Crystals of space group P4/mmm that contain oxygen: maximum atomic spin moments

This page collects 11 crystals of space group P4/mmm that contain oxygen together with their maximum atomic spin moments, which we calculated with WC using FLEUR. The crystal structures used here had been relaxed beforehand with PBEsol. The mean atomic mass is included for reference and is fixed by the formula, not by any calculation.

| crystal | max. spin moment of an atom (μB) | mean atomic mass (u) |
|---|---|---|
| Sr2MnFeO6 | 2.7 | 38.20 |
| SrFeO2 | 2.6 | 43.87 |
| CdCoO2 | 2.6 | 50.84 |
| HfVCu2O4 | 2.0 | 52.56 |
| SrFeCO2 | 1.9 | 37.49 |
| CdCoO3 | 1.6 | 43.87 |
| Li2HfVO4 | 1.6 | 38.41 |
| La2VCuO6 | 0.6 | 48.83 |
| TiNbO4 | 0.4 | 34.13 |
| La3TiAl2O9 | 0.4 | 44.17 |
| Ba2TiRuO6 | 0.0 | 51.96 |

We could not find any clear connection between the maximum atomic spin moment and the mean atomic mass in these crystals.